The values of distance to the site's neighbours and gap between filled and empty levels shown here for 10 point defects in crystals that contain oxygen come from r2SCAN calculations carried out in the unnamed code.

```
crystal     crystal structure                      defect  mean distance to neighbours (Å)  gap between filled and empty levels (eV)
Ta2O5                    Pmmn                       5% Ge                             2.43                                      0.85
BaNiO2                   Cmcm  Pt-doped, cell of 32 atoms                             2.04                                      0.74
BaHfSO2                  P4mm  Fe-doped, cell of 40 atoms                             1.93                                      0.67
SnO2                   rutile                    12.5% Se                             2.49                                      0.19
Ag2SO3                 P2_1/c  Sb-doped, cell of 48 atoms                             1.93                                      0.06
CaO2                     C2/c                       25% Y                             2.35                                      0.00
ZnSnO3                    R-3                    12.5% Ta                             2.01                                      0.00
KNbO3                    Amm2   W-doped, cell of 30 atoms                             1.94                                      0.00
Os3Sn15O14                 Cm   N-doped, cell of 32 atoms                             2.03                                      0.00
YScAlInO6                  R3  Zn-doped, cell of 40 atoms                             2.06                                      0.00
```

There is no clear trend linking the gap between filled and empty levels to the distance to the site's neighbours in this set.